Calculated values (GFN1-xTB, tblite 0.8.0) of the lattice parameter a and density are tabulated for 8 crystals of space group P-3m1 that contain tin. The column of mean atomic mass was obtained from the formula alone.

| crystal | mean atomic mass (u) | a (Å) | density (g/cm³) |
|---|---|---|---|
| SiSn5 | 104 | 4.4909 | 5.4 |
| GeSn | 96 | 4.3166 | 5.6 |
| Ge2Sn | 88 | 4.2418 | 5.4 |
| Ge3Sn | 84 | 4.2010 | 5.3 |
| SiGeSn | 73 | 4.1847 | 4.7 |
| Si2Sn | 58 | 4.0760 | 3.9 |
| Si3Sn | 51 | 4.0523 | 3.5 |
| Si5Sn | 43 | 4.0138 | 3.1 |

The lattice parameter a ranges from 4.0138 Å for Si5Sn to 4.4909 Å for SiSn5. Sorted by the mean atomic mass, the crystals stand in exactly the same order as sorted by the lattice parameter a.